This table holds the calculated Poisson's ratio, density and elastic constant C44 of 8 crystals that contain silicon. The calculations were done in UPET at the PET-MAD-S 1.6 level.

\begin{tabular}{lrrr}
\hline
crystal & Poisson's ratio & density (g/cm³) & C44 (GPa) \\
\hline
SiPb3 (R3m) & 0.343 & 7.551 & 13.17 \\
SiSn5 (P-3m1) & 0.287 & 5.256 & 19.51 \\
CdSiAs2 (R3m) & 0.327 & 4.829 & 25.05 \\
Si4Ge3C (P-43m) & 0.234 & 3.952 & 81.94 \\
SrSi2 (P4\_332) & 0.316 & 3.423 & 40.91 \\
SiC (zinc blende) & 0.171 & 3.217 & 227.36 \\
Si7Sn (P-43m) & 0.251 & 3.002 & 57.63 \\
Si3C (P-4m2) & 0.243 & 2.759 & 112.64 \\
\hline
\end{tabular}

Of all crystals here, Si3C comes out with the lowest density, 2.759 g/cm³. At the other end is SiPb3, with 7.551 g/cm³. On the whole, a higher elastic constant C44 tends to come with a lower density. This does not hold for Si4Ge3C and SrSi2. The elastic constant C44 of Si4Ge3C is higher (81.94 GPa against 40.91 GPa), but its density of 3.952 g/cm³ is higher than the 3.423 g/cm³ of SrSi2. Among the entries, 3 crystals contain carbon. Their density averages 3.309 g/cm³, and that of the other crystals 4.812 g/cm³.